Table of maximum zone-centre phonon frequency without LO shift, transverse speed of sound, Young's modulus and mean nearest-neighbour distance for crystals of the CsCl type

For 18 crystals of the CsCl type, the maximum zone-centre phonon frequency without LO shift, transverse speed of sound, Young's modulus and mean nearest-neighbour distance were calculated with PET-OMat-S, using UPET 0.3.1, and the results are collected in the following table.

```
crystal	max. phonon at Γ, no LO shift (cm⁻¹)	transverse speed of sound (km/s)	Young's modulus (GPa)	mean nearest-neighbour distance (Å)
TaCu	155	1.37	72	2.70
YMg	220	2.53	55	3.29
CaTl	118	1.23	28	3.38
BePd	361	2.68	164	2.45
BeNi	487	3.70	226	2.25
RuSi	230	3.73	305	2.54
ZrZn	172	2.35	103	2.89
ScCd	166	2.35	84	3.07
TiNi	203	2.24	91	2.60
ZnRh	216	2.60	181	2.62
MgAu	188	1.79	86	2.86
NbMo	249	2.45	154	2.80
TiFe	235	3.75	240	2.56
TiRu	214	3.58	277	2.67
ThBi	95	1.34	59	3.42
AlCo	326	4.07	256	2.47
SrHg	82	1.55	44	3.48
InPt	117	1.37	74	2.87
```

The mean nearest-neighbour distance is largest for SrHg, at 3.48 Å, and smallest for BeNi, at 2.25 Å. On the whole, the crystals with the higher Young's modulus are those with the smaller mean nearest-neighbour distance. TiRu and BePd form an exception: with Young's modulus values of 277 GPa and 164 GPa, the mean nearest-neighbour distance of TiRu (2.67 Å) is larger than that of BePd (2.45 Å).